### Crystals that contain indium: calculated bulk modulus, formation energy, Debye temperature and Poisson's ratio

The table below lists the bulk modulus, formation energy, Debye temperature and Poisson's ratio of 8 crystals that contain indium, all calculated with PET-MAD-S 1.6 in UPET.

| crystal | structure | bulk modulus (GPa) | formation energy (eV/atom) | elastic Debye temperature (K) | Poisson's ratio |
|---|---|---|---|---|---|
| In4CuAg | I422 | 60.4 | -0.0076 | 159 | 0.3918 |
| In8SbAs6P | Cm | 54.6 | -0.3479 | 226 | 0.3108 |
| Al4Ga2In2As5N3 | Pm | 89.7 | -0.4108 | 385 | 0.2760 |
| Al2In3As2P3 | Cm | 65.8 | -0.4875 | 319 | 0.2797 |
| Al3InAs2N2 | Pm | 94.7 | -0.5492 | 422 | 0.2809 |
| ZrHfIn2N4 | Imma | 197.3 | -0.8858 | 519 | 0.2418 |
| Sc3Ga2InN6 | C2 | 213.8 | -1.1208 | 663 | 0.2667 |
| Zr3InN4 | Pm-3m | 209.7 | -1.3857 | 564 | 0.2668 |

As a rule, crystals with a higher formation energy tend to have a lower Debye temperature, though the tendency is not strict. One exception is Al4Ga2In2As5N3: its formation energy of -0.4108 eV/atom is higher than that of Al2In3As2P3 (-0.4875 eV/atom), but its Debye temperature, 385 K, is higher than the 319 K of Al2In3As2P3. In this set, no crystal exceeds In4CuAg in formation energy (-0.0076 eV/atom), and none falls below Zr3InN4 (-1.3857 eV/atom).